**The ionisation energy, electron affinity and band gap of films with (11-20) faces**

For 7 films with (11-20) faces we tabulate the ionisation energy, electron affinity and band gap. These are computed results, obtained with HSE06 using VASP 6.6.1. Structural relaxation was carried out earlier with PBE and not repeated for these calculations.

| crystal | crystal structure | film | ionisation energy (eV) | electron affinity (eV) | band gap (eV) |
|---|---|---|---|---|---|
| CaMg2Bi2(11-20) | – | 10 Å, Bi at the surface | 4.4 | 3.3 | 1.08 |
| GaInSb2(11-20) | R3m | 11.4 Å | 4.9 | 3.9 | 1.02 |
| YAl3N4(11-20) | P3m1 | 6.5 Å | 5.3 | 2.1 | 3.18 |
| SrMgTeSe(11-20) | R3m | 4.3 Å | 5.3 | 2.4 | 2.86 |
| Si2GeSn(11-20) | P3m1 | 4.1 Å, H-capped | 5.9 | 2.4 | 3.46 |
| Mg4TeSe3(11-20) | R3m | 10.8 Å | 6.2 | 3.3 | 2.99 |
| K2BrCl(11-20) | R-3m | 9.2 Å | 6.5 | 1.4 | 5.11 |

There is a tendency, rather than a strict rule, for a higher ionisation energy to accompany a larger band gap. One case running against this is GaInSb2(11-20), whose ionisation energy (4.9 eV) exceeds that of CaMg2Bi2(11-20) (4.4 eV) while its band gap (1.02 eV) is smaller than that of CaMg2Bi2(11-20) (1.08 eV). Of the crystals listed, K2BrCl(11-20) has the highest ionisation energy (6.5 eV) and CaMg2Bi2(11-20) the lowest (4.4 eV).